Table of Poisson's ratio and minimum optical phonon frequency for elemental crystals

This table holds 15 elemental crystals. Its columns give the Poisson's ratio and minimum optical phonon frequency. All values came from PBEsol calculations in VASP 6.6.1.

| crystal | Poisson's ratio | min. optical phonon at Γ (cm⁻¹) |
|---|---|---|
| S (P3_121) | 0.256 | 109.62 |
| Ge (P4_2/mnm) | 0.250 | 53.82 |
| La (P6_3/mmc) | 0.213 | 31.79 |
| C (Ia-3) | 0.045 | 758.52 |
| Zr (P6/mmm) | 0.305 | 67.63 |
| Ir (R-3m) | 0.288 | 102.50 |
| Se (P3_221) | 0.224 | 126.96 |
| S (P3_221) | 0.255 | 109.53 |
| Rh (P6_3/mmc) | 0.279 | 95.51 |
| Fe (hcp) | 0.242 | 246.33 |
| K (hcp) | 0.339 | 33.00 |
| Ge (Cmcm) | 0.236 | 32.78 |
| Rh (R-3m) | 0.297 | 123.13 |
| Bi (R-3m) | 0.334 | 65.89 |
| Te (P3_221) | 0.235 | 80.22 |

In these crystals, the minimum optical phonon frequency did not follow the Poisson's ratio in any clear way. The highest minimum optical phonon frequency belonged to C. It came to 758.52 cm⁻¹. The lowest belonged to La, at 31.79 cm⁻¹.